### How crystals that contain titanium compare in transverse speed of sound and Young's modulus

Here are 15 crystals that contain titanium, each with its transverse speed of sound and Young's modulus. The numbers come from calculations with PBEsol, run in VASP.

```json
[
  {"crystal": "Ti2AlB6", "structure": "R-3m", "transverse speed of sound (km/s)": 7.29, "Young's modulus (GPa)": 505.61},
  {"crystal": "TiWN2", "structure": "Pmm2", "transverse speed of sound (km/s)": 4.84, "Young's modulus (GPa)": 627.13},
  {"crystal": "BaCaTi2O6", "structure": "Fm-3m", "transverse speed of sound (km/s)": 4.75, "Young's modulus (GPa)": 285.34},
  {"crystal": "Mg2TiGeO6", "structure": "R3", "transverse speed of sound (km/s)": 4.52, "Young's modulus (GPa)": 230.81},
  {"crystal": "ZrHfTiSiO8", "structure": "Imm2", "transverse speed of sound (km/s)": 4.12, "Young's modulus (GPa)": 268.90},
  {"crystal": "TiSiO4", "structure": "Pmc2_1", "transverse speed of sound (km/s)": 3.33, "Young's modulus (GPa)": 45.74},
  {"crystal": "TiTaSi", "structure": "P-62m", "transverse speed of sound (km/s)": 3.27, "Young's modulus (GPa)": 252.79},
  {"crystal": "HfTiSi", "structure": "P6_3/mmc", "transverse speed of sound (km/s)": 3.14, "Young's modulus (GPa)": 215.58},
  {"crystal": "Ti2N2O", "structure": "Cmc2_1", "transverse speed of sound (km/s)": 3.11, "Young's modulus (GPa)": 76.13},
  {"crystal": "TiAlAg", "structure": "P6_3/mmc", "transverse speed of sound (km/s)": 3.09, "Young's modulus (GPa)": 154.39},
  {"crystal": "Ba2TiPbO6", "structure": "Amm2", "transverse speed of sound (km/s)": 3.03, "Young's modulus (GPa)": 165.64},
  {"crystal": "Ti2In", "structure": "P6_3/mmc", "transverse speed of sound (km/s)": 2.87, "Young's modulus (GPa)": 139.41},
  {"crystal": "ZrTiCd2O6", "structure": "R3", "transverse speed of sound (km/s)": 2.58, "Young's modulus (GPa)": 111.60},
  {"crystal": "TiTaCu", "structure": "P4/nmm", "transverse speed of sound (km/s)": 2.48, "Young's modulus (GPa)": 173.88},
  {"crystal": "Rb2NaTi2AgO6", "structure": "C2", "transverse speed of sound (km/s)": 1.81, "Young's modulus (GPa)": 41.64}
]
```

The Young's modulus is highest for TiWN2 (627.13 GPa) and lowest for Rb2NaTi2AgO6 (41.64 GPa). In most cases, the crystals with the higher Young's modulus also show the higher transverse speed of sound. TiTaCu and TiSiO4 break the pattern. The Young's modulus of TiTaCu, 173.88 GPa, is higher than the 45.74 GPa of TiSiO4. Even so, its transverse speed of sound is lower: 2.48 km/s against 3.33 km/s. Among the crystals, 8 contain oxygen. Their mean Young's modulus is 153.22 GPa, compared with 295.54 GPa for the others.